For 11 crystals that contain gallium, the linear thermal expansion coefficient at 300 K, Young's modulus and longitudinal speed of sound were calculated with PET-OMAD-S using UPET 0.3.1 and are given below.

```
crystal,linear thermal expansion at 300 K (×10⁻⁶/K),Young's modulus (GPa),longitudinal speed of sound (km/s)
GaAlN2 (I-42d),4,269,8.35
GaAlN2 (P-4m2),4,269,8.35
AlGa2InP4 (P-42m),4,98,5.69
AlGa2AsP2 (I-4m2),5,107,5.74
Ga3InAs4 (P-43m),6,82,4.37
GaCuS2 (I-42d),8,90,5.36
GaIn2Sb3 (P3m1),10,56,3.58
Ga2Ru (Fddd),12,215,5.37
CaGaSiH (P3m1),19,94,5.54
SrGa2H2 (P-3m1),21,88,4.34
GaF3 (R-3c),23,95,4.64
```

The mean longitudinal speed of sound is 7.03 km/s among the 4 crystals that contain aluminium and 4.74 km/s among the others. Crystals with a higher Young's modulus tend to have a higher longitudinal speed of sound as well. Ga2Ru departs from this trend: its Young's modulus of 215 GPa exceeds the 98 GPa of AlGa2InP4, yet its longitudinal speed of sound of 5.37 km/s is lower than the 5.69 km/s of AlGa2InP4.